Minimum direct gaps of crystals of three elements

Using GPAW 26.7.0 with r2SCAN, the minimum direct gaps were calculated for 10 crystals of three elements. The table shows the results. The crystal structures were relaxed beforehand with PBE, a different method from the one used for these values. The mean atomic mass is not a result of the calculations. It follows directly from the formula.

```
crystal                    minimum direct gap (eV)  mean atomic mass (u)
LiGaS2 (R3m)                                   2.0                    35
SrTiO3 (R3m)                                   3.1                    37
ZrGeO4 (P-4m2)                                 1.4                    38
InB2P3 (R3)                                    0.9                    38
BaTiO3 (cubic perovskite)                      2.3                    47
Na6BiP (P-6m2)                                 0.3                    47
HfSn3F10 (Pmmm)                                2.7                    52
Ga5SbP4 (Imm2)                                 1.0                    59
CsAlBr4 (Pnma)                                 4.9                    80
In2Pb2O5 (Ima2)                                1.7                    80
```

Of all the crystals listed, CsAlBr4 has the largest minimum direct gap (4.9 eV) and Na6BiP the smallest (0.3 eV). Comparing the minimum direct gap with the mean atomic mass does not reveal any clear pattern here. The 3 crystals that contain phosphorus have a mean minimum direct gap of 0.7 eV. For the others, the mean is 2.6 eV.